Calculated elastic constant C33 and elastic constant C44 of crystals of space group I4/mmm

The table lists the elastic constant C33 and elastic constant C44 of 14 crystals of space group I4/mmm, calculated with PET-OMat-S in UPET. The mean atomic mass in the table is not a result of the calculations. It follows directly from the chemical formula.

```
crystal   C33 (GPa)  mean atomic mass (u)  C44 (GPa)
Ti5C2N3      510.56                  30.5      172.6
Al2Pt        330.72                  83.0       75.0
Be12Co       292.26                  12.9       89.9
Y2InN3       268.46                  55.8      101.7
Al3Mo2       266.93                  54.6       76.6
Ta8Pt        255.85                 182.5       63.1
TiNbAl2      184.10                  48.7      117.1
Ti2AlAg      144.40                  57.6       82.6
Ag5Au4       124.30                 147.5       32.0
BaGa2B2       66.86                  59.7       47.4
InSn3         47.51                 117.7        9.9
Li3BrCl2      46.19                  28.6       22.5
Na5BrCl4      43.93                  33.7       11.9
CaMnPb2       38.43                 127.4        1.9
```

Of all crystals listed, Ti5C2N3 has the highest elastic constant C44 (172.6 GPa), while CaMnPb2 has the lowest elastic constant C44 (1.9 GPa). On the whole, the elastic constant C33 and the elastic constant C44 rise together, with a higher elastic constant C33 mostly matching a higher elastic constant C44. The tendency does not hold for Al2Pt and TiNbAl2. Although Al2Pt has a higher elastic constant C33, 330.72 GPa compared with 184.10 GPa, its elastic constant C44 of 75.0 GPa is lower than the 117.1 GPa of TiNbAl2. The mean elastic constant C44 is 124.1 GPa among the 3 crystals that contain titanium and 48.4 GPa among the others.